**Films that contain zinc, computed minimum direct gap, surface energy, electron affinity and ionisation energy**

The table lists the minimum direct gap, surface energy, electron affinity and ionisation energy of 8 films that contain zinc, calculated with HSE06 in the unnamed plane-wave code.

| crystal | crystal structure | film | minimum direct gap (eV) | surface energy (J/m²) | electron affinity (eV) | ionisation energy (eV) |
|---|---|---|---|---|---|---|
| LaZnPO(100) | P4/nmm | 6.0 Å | 1.5 | 1.0 | 2.7 | 4.070 |
| MgZn2N2(10-11) | P-3m1 | 7.7 Å | 1.4 | 1.1 | 3.0 | 4.423 |
| ZrZnN2(11-20) | P3m1 | 4.9 Å | 2.9 | 1.6 | 1.9 | 4.655 |
| ZnP2(100) | Pna2_1 | 13.8 Å | 2.4 | 0.5 | 3.2 | 5.370 |
| ZnInAsTe(11-20) | R3m | 10.7 Å | 1.5 | 0.4 | 4.0 | 5.476 |
| HgZnTe2(110) | I-42d | 11.1 Å | 1.7 | 0.2 | 3.8 | 5.497 |
| ZnInAsSe(11-20) | R3m | 12.5 Å | 1.7 | 0.4 | 3.9 | 5.669 |
| Mg2Zn2HgSe5(100) | I-4m2 | 8.3 Å | 2.2 | 0.3 | 3.8 | 6.074 |

For ZnInAsTe(11-20) the electron affinity is 4.0 eV, the largest electron affinity listed. For ZrZnN2(11-20) it is 1.9 eV, the smallest electron affinity listed. Where the electron affinity is larger, the surface energy is usually lower. Compare ZnInAsTe(11-20) and HgZnTe2(110): electron affinity 4.0 eV against 3.8 eV, surface energy 0.4 J/m² against 0.2 J/m². Despite the larger electron affinity, ZnInAsTe(11-20) has the higher surface energy.